Calculated mean nearest-neighbour distance and density of crystals of space group Pm

Below are 10 crystals of space group Pm. For each one, UPET calculations at the PET-OMat-S level give the mean nearest-neighbour distance and density shown.

| crystal | mean nearest-neighbour distance (Å) | density (g/cm³) |
|---|---|---|
| Si2GeN4 | 1.7630 | 3.884 |
| Ge2SiN4 | 1.7967 | 4.546 |
| TaV2BiO10 | 1.8478 | 5.433 |
| Ga5In3N8 | 2.0045 | 6.302 |
| GaInAsN | 2.1871 | 5.809 |
| BeGeAsP | 2.2624 | 4.093 |
| Ni4SiGe3 | 2.3408 | 7.524 |
| CoNi2PdSi2Ge2 | 2.3491 | 7.420 |
| PdPt3Si4 | 2.4343 | 10.935 |
| Hg2Pb2Se3S | 2.7375 | 7.444 |

As the mean nearest-neighbour distance rises, the density tends to rise too. The tendency breaks for BeGeAsP and TaV2BiO10. With 2.2624 Å against 1.8478 Å, the mean nearest-neighbour distance of BeGeAsP is larger, yet its density (4.093 g/cm³) is lower than that of TaV2BiO10 (5.433 g/cm³). The mean nearest-neighbour distance ranges from 1.7630 Å for Si2GeN4 up to 2.7375 Å for Hg2Pb2Se3S.